Calculated density of states near the Fermi level and distance to the site's neighbours for point defects in crystals that contain tellurium

The table below lists 12 point defects in crystals that contain tellurium with their density of states near the Fermi level and distance to the site's neighbours. All values were calculated with PBEsol in GPAW.

```
crystal     crystal structure           defect  DOS within 0.4 eV of the Fermi level (states/eV per atom)  mean distance to neighbours (Å)
TiMoTe4                     –  16.7% Bi, sheet                                                        0.7                            3.114
Ti2PTe2                     –     25% B, sheet                                                        0.6                            2.307
TlCu2Te2               I4/mmm           25% Ni                                                        0.4                            2.626
GaIn2Te2Se               P3m1         12.5% Pb                                                        0.4                            3.117
ZnCuTeS                   R3m           25% Sb                                                        0.4                            2.628
SnTeSe                      –  14.3% As, sheet                                                        0.4                            2.679
MoTe2                       –  8.33% Bi, sheet                                                        0.4                            3.091
PdPtTe2Se2               P3m1            25% S                                                        0.4                            2.507
ZrTe                  WC type           25% Ti                                                        0.3                            2.835
CuTe                        –  6.25% Cl, sheet                                                        0.3                            2.462
HfTeSe                      –  8.33% Nb, sheet                                                        0.3                            2.711
WTe2                        –  6.25% Br, sheet                                                        0.2                            2.735
```

The distance to the site's neighbours is largest for GaIn2Te2Se with 12.5% Pb (3.117 Å) and smallest for Ti2PTe2 with 25% B (2.307 Å). If you sort the crystals by density of states near the Fermi level, the distance to the site's neighbours does not rise or fall in any clear pattern.